This memo covers 12 crystals that contain sulfur. Their minimum direct gaps were calculated with the unnamed code using DD-RSH-CAM, and the results are tabulated below. The crystal structures were relaxed beforehand with r2SCAN. Unlike the other columns, the mean atomic mass is fixed by the formula and not calculated.

```
crystal     structure  mean atomic mass (u)  minimum direct gap (eV)
Cd4SeS3          Pmm2                 78.10                     2.30
TeSO6             R-3                 31.96                     4.16
Zn3HgSeS3         R3m                 71.49                     2.49
Sr2Sb2S3O2       C2/m                 60.77                     1.84
MgZn3SeS3         R3m                 49.45                     3.87
Zn4SeS3          Pmm2                 54.58                     3.55
CdS               R3m                 72.23                     2.66
MgCdS2          I-42d                 50.21                     3.96
CuSbS2           Pnma                 62.36                     1.71
Zn3CdSeS3         R3m                 60.46                     3.14
Zn3BeSeS3         R3m                 47.54                     4.07
ZnS            P6_3mc                 48.72                     4.07
```

For minimum direct gap, the extremes are TeSO6 at 4.16 eV and CuSbS2 at 1.71 eV, the former being the largest and the latter the smallest in the table. A larger minimum direct gap tends to go with a lower mean atomic mass, although not in every case. This does not hold for every pair. CdS has the larger minimum direct gap (2.66 eV against 1.84 eV for Sr2Sb2S3O2), yet its mean atomic mass is higher: 72.23 u against 60.77 u. The calculations do not indicate which of these crystals can be made. Some have so far been described only on paper.